This table covers 7 crystals of space group R3m that contain arsenic. It gives their minimum direct gaps, calculated with SCAN. The program was VASP. A relaxation with PBEsol preceded these calculations. The mean atomic mass is taken directly from the formula.

\begin{tabular}{lrr}
\hline
crystal & minimum direct gap (eV) & mean atomic mass (u) \\
\hline
AlIn3As3P & 0.548 & 78.4 \\
Al2SbAs & 0.792 & 62.7 \\
AlGa3As3P & 1.259 & 61.5 \\
AlIn3As4 & 0.360 & 83.9 \\
Mg2AsCl & 0.312 & 39.7 \\
AgAsO3 & 0.471 & 46.2 \\
AlGa3AsP3 & 1.634 & 50.5 \\
\hline
\end{tabular}

Of all entries, AlGa3AsP3 has the largest minimum direct gap: 1.634 eV. At the other end is Mg2AsCl, with 0.312 eV. No consistent relation between the mean atomic mass and the minimum direct gap appears in this set. The mean minimum direct gap is 1.147 eV for the 3 crystals that contain phosphorus, and 0.484 eV for the rest.